Below are 10 sheets that contain selenium with their effective hole mass and effective electron mass. All values were calculated with GLLB-SC using GPAW 26.7.0. Structures had been relaxed with r2SCAN before these calculations.

\begin{tabular}{lrr}
\hline
crystal & hole mass (mₑ) & electron mass (mₑ) \\
\hline
Sn2TeSe & 0.141 & 0.14 \\
Ga2TeSe & 0.209 & 0.18 \\
GaInSe2 & 3.414 & 0.18 \\
GaIn5Se6 & 5.975 & 0.20 \\
In4Se3S & 4.510 & 0.23 \\
WSeS & 0.404 & 0.30 \\
WMoSe3S & 0.510 & 0.40 \\
WMo3Se6S2 & 0.550 & 0.44 \\
Hf2SeS3 & 0.270 & 0.45 \\
Mo4TeSe4S3 & 0.603 & 0.50 \\
\hline
\end{tabular}

Of all entries, Mo4TeSe4S3 has the largest effective electron mass, at 0.50 mₑ, and Sn2TeSe the smallest, at 0.14 mₑ. Knowing the effective hole mass of a crystal in this table says little about its effective electron mass. For the 6 crystals that contain sulfur, the mean effective electron mass is 0.39 mₑ, against 0.17 mₑ for the others.